Here are 8 crystals that contain boron, and for each one we've got the band gap and formation energy, computed with rVV10 using Quantum ESPRESSO.

```json
[
  {"crystal": "GaInBN3 (Amm2)", "band gap (eV)": 0.379, "formation energy (eV/atom)": -0.0175},
  {"crystal": "AlGaB2As4 (Pmm2)", "band gap (eV)": 0.737, "formation energy (eV/atom)": 0.3817},
  {"crystal": "InAuB2C2 (P-3m1)", "band gap (eV)": 0.000, "formation energy (eV/atom)": 0.4087},
  {"crystal": "AlGaB2N4 (Pmm2)", "band gap (eV)": 2.396, "formation energy (eV/atom)": -0.6918},
  {"crystal": "AlGaBN3 (Amm2)", "band gap (eV)": 2.017, "formation energy (eV/atom)": -0.5979},
  {"crystal": "AlGaB2P4 (Pmm2)", "band gap (eV)": 1.229, "formation energy (eV/atom)": 0.1008},
  {"crystal": "AlGaB2Sb4 (Pmm2)", "band gap (eV)": 0.000, "formation energy (eV/atom)": 0.6844},
  {"crystal": "ScGaBN3 (Amm2)", "band gap (eV)": 0.849, "formation energy (eV/atom)": -0.5803}
]
```

- Band gap and formation energy mostly pull in opposite directions in this table.
- It doesn't hold for AlGaB2As4 compared with GaInBN3. Its band gap is larger (0.737 eV against 0.379 eV), yet its formation energy, at 0.3817 eV/atom, is higher than that of GaInBN3, at -0.0175 eV/atom.
- The 4 crystals that contain nitrogen have a mean band gap of 1.410 eV, the rest 0.492 eV.
- Here's a series where only one element changes down the group: AlGaB2N4 2.396 eV, AlGaB2P4 1.229 eV, AlGaB2As4 0.737 eV, AlGaB2Sb4 0.000 eV. Band gap goes down at each step.